The values in this table are calculated formation energy and volume per atom for 8 crystals of four elements, obtained with AM05 as implemented in SIESTA. Unlike the other columns, the mean atomic mass follows directly from each formula.

```
crystal             formation energy (eV/atom)  volume per atom (Å³)  mean atomic mass (u)
Li3Ni2SbO6 (C2/m)                      −1.4201                  9.47                  29.7
TaNb2VN4 (Pmm2)                        −1.4721                 10.12                  59.2
BaSr2Nb3O9 (P-3m1)                     −3.0479                 13.21                  49.0
Ta2Mo2Si7Ge (Imm2)                     −0.5355                 13.98                  68.6
AlGa3As3N (Cm)                         −0.3094                 19.75                  59.4
GaInSbAs (R3m)                         −0.1573                 29.20                  95.3
Al2In6Sb5As3 (C2)                      −0.1485                 31.14                  98.5
RbNaHI (P4mm)                          −0.8817                 34.69                  59.1
```

RbNaHI has the largest volume per atom, 34.69 Å³, while Li3Ni2SbO6 has the smallest, 9.47 Å³. The formation energy and the volume per atom tend to rise together: a higher formation energy usually goes with a larger volume per atom. Compare Li3Ni2SbO6 and BaSr2Nb3O9: the formation energy is −1.4201 eV/atom for Li3Ni2SbO6 and −3.0479 eV/atom for BaSr2Nb3O9, while the volume per atom is 9.47 Å³ and 13.21 Å³. So the crystal with the higher formation energy here has the smaller volume per atom. AlGa3As3N and RbNaHI also break the tendency: AlGa3As3N has the higher formation energy (−0.3094 eV/atom against −0.8817 eV/atom), yet its volume per atom is smaller (19.75 Å³ against 34.69 Å³). The 3 crystals that contain arsenic have a mean volume per atom of 26.70 Å³, the others one of 16.29 Å³.